**Mean nearest-neighbour distance and surface energy of films with (110) faces**

The table below lists the mean nearest-neighbour distance and surface energy of 10 films with (110) faces, all calculated with PET-MAD-S 1.6 in UPET 0.3.1.

```
crystal       crystal structure    film  mean nearest-neighbour distance (Å)  surface energy (J/m²)
PbS(110)              rock salt  10.6 Å                                 2.86                  0.538
ZrOs(110)             CsCl type   7.0 Å                                 2.77                  2.650
AgInTe2(110)              I-42d   4.6 Å                                 2.72                  0.255
Mo(110)                     bcc  17.9 Å                                 2.69                  3.017
LuScP2(110)              P4/mmm  10.9 Å                                 2.66                  0.899
CdSe(110)           zinc blende  10.8 Å                                 2.61                  0.371
WSi2(110)                I4/mmm   6.8 Å                                 2.55                  2.309
LiPd2Ge(110)            Heusler   6.4 Å                                 2.54                  0.899
ZnS(110)            zinc blende   7.6 Å                                 2.27                  0.538
Ag2O3(110)                 Fdd2   4.0 Å                                 1.99                  1.567
```

We find no obvious pattern linking the surface energy to the mean nearest-neighbour distance across the table. The surface energy ranges from 0.255 J/m² for AgInTe2(110) up to 3.017 J/m² for Mo(110).